**Table of longitudinal speed of sound, shear modulus and density for crystals of two elements**

For 12 crystals of two elements I calculated the longitudinal speed of sound, shear modulus and density with r2SCAN+rVV10, using VASP 6.6.1, and collected the results below.

| crystal | structure | longitudinal speed of sound (km/s) | shear modulus (GPa) | density (g/cm³) |
|---|---|---|---|---|
| CO | rock salt | 10.98 | 130.27 | 3.02 |
| RuP2 | Pnnm | 8.13 | 154.86 | 6.23 |
| YN | NiAs type | 7.07 | 95.37 | 5.74 |
| ZnO | rock salt | 6.46 | 73.52 | 6.97 |
| RuAs2 | Pnnm | 6.31 | 121.28 | 8.29 |
| LiCl | rock salt | 5.80 | 26.21 | 2.15 |
| ScSe | NiAs type | 5.67 | 53.84 | 5.01 |
| SrF2 | fluorite | 5.38 | 35.65 | 4.34 |
| YSb | rock salt | 4.50 | 40.71 | 5.89 |
| VTe2 | Pa-3 | 4.30 | 44.69 | 6.58 |
| YBi | rock salt | 3.73 | 37.20 | 7.93 |
| HgSe | wurtzite | 2.94 | 12.15 | 7.93 |

Shear modulus and longitudinal speed of sound tend to move together here. The crystals with a higher shear modulus mostly show a higher longitudinal speed of sound. Compare VTe2 and LiCl: VTe2 has a shear modulus of 44.69 GPa and LiCl one of 26.21 GPa, so VTe2 has the higher shear modulus. Its longitudinal speed of sound is lower, though: 4.30 km/s for VTe2, 5.80 km/s for LiCl. Of all the crystals here, HgSe has the lowest shear modulus, 12.15 GPa, and RuP2 the highest, 154.86 GPa.